Calculations with PBEsol in SIESTA supplied the lattice parameter a and effective hole mass shown below for 12 crystals with the cubic perovskite structure.

```
crystal,a (Å),hole mass (mₑ)
NaCaBr3,5.5725,1.37
SrTiO3,3.8978,1.10
BaTiO3,3.9791,1.09
CsCaH3,4.5471,0.77
CsSrH3,4.8102,0.76
ScAlO3,3.6190,0.64
KMgH3,4.0089,0.64
KPbBr3,5.8746,0.13
TlPbBr3,5.8323,0.12
CsPbBr3,5.8300,0.12
CsPbI3,6.2605,0.11
RbPbI3,6.2542,0.11
```

In this table the largest lattice parameter a belongs to CsPbI3 (6.2605 Å) and the smallest to ScAlO3 (3.6190 Å). Crystals with a larger lattice parameter a tend to have a smaller effective hole mass, although the relation is not strict. The tendency does not hold for NaCaBr3 and ScAlO3. With a lattice parameter a of 5.5725 Å, NaCaBr3 exceeds ScAlO3 (3.6190 Å), while its effective hole mass of 1.37 mₑ is larger than the 0.64 mₑ of ScAlO3.